The table lists the lattice parameter b and lattice parameter a of 6 crystals of space group C222 that contain silver, calculated with PBEsol in SIESTA.

| crystal | b (Å) | a (Å) |
|---|---|---|
| Mg3Ag5 | 8.712 | 5.6364 |
| In8AgAu | 11.863 | 6.4493 |
| Mg3CuAg4 | 8.638 | 5.5380 |
| Mg3Cu2Ag3 | 8.556 | 5.4262 |
| NiAgSn8 | 11.524 | 6.4419 |
| Mg3Cu3Ag2 | 8.285 | 5.4187 |

The order of the crystals by lattice parameter a is the same as their order by lattice parameter b, with no exception. No crystal here exceeds In8AgAu in lattice parameter b, and none falls below Mg3Cu3Ag2.